Table of crystals of space group P2_1/c with their computed band gaps

What you see in the table are the band gaps of 13 crystals of space group P2_1/c, calculated with mBJ using VASP 6.6.1. Before any of this, the structures had already been relaxed with r2SCAN. We didn't compute the mean atomic mass. It is set by the formula of each crystal.

```
crystal    band gap (eV)  mean atomic mass (u)
PdPtTe4            0.000                   135
AgO                0.263                    62
IrAs2              0.937                   114
Ba2Bi2O5           2.771                    86
YNbO4              2.943                    41
Na2Zn2O3           3.212                    32
SnSiO4             3.721                    35
Na2CuF4            3.872                    27
ZrSnO4             4.081                    46
LuYAl2O6           4.776                    41
SiGeO4             4.887                    27
BaZrAl2O6          5.113                    38
K6Si2O7            6.779                    27
```

The mean atomic mass and the band gap mostly pull in opposite directions here. Where the mean atomic mass is higher, the band gap is usually smaller. BaZrAl2O6 and Na2CuF4 go against the trend. BaZrAl2O6 has the higher mean atomic mass of the two (38 u versus 27 u), but its band gap of 5.113 eV is larger than the 3.872 eV we get for Na2CuF4. If we split the table, the 3 crystals that contain silicon average 5.129 eV in band gap, and the others average 2.797 eV. The band gap spans from 0.000 eV for PdPtTe4 up to 6.779 eV for K6Si2O7.